Calculations with LDA in SIESTA give the band gap and Poisson's ratio of the 6 crystals that contain sulfur collected in the table.

```
crystal	structure	band gap (eV)	Poisson's ratio
Sb2S3	R-3m	0.0	0.2318
NbS2	CdI2 type	0.0	0.1908
NbS	NiAs type	0.0	0.2703
Pb8Se7S	Pmmm	0.2	0.2701
Cd2SeS	P-4m2	0.8	0.3819
Al2CuAgS4	I-4	2.0	0.3594
```

There is a tendency for Poisson's ratio and band gap to go together: a higher Poisson's ratio generally comes with a larger band gap. Compare NbS with Pb8Se7S. The Poisson's ratio of NbS is 0.2703, that of Pb8Se7S 0.2701, and yet the band gap of NbS (0.0 eV) is smaller than that of Pb8Se7S (0.2 eV).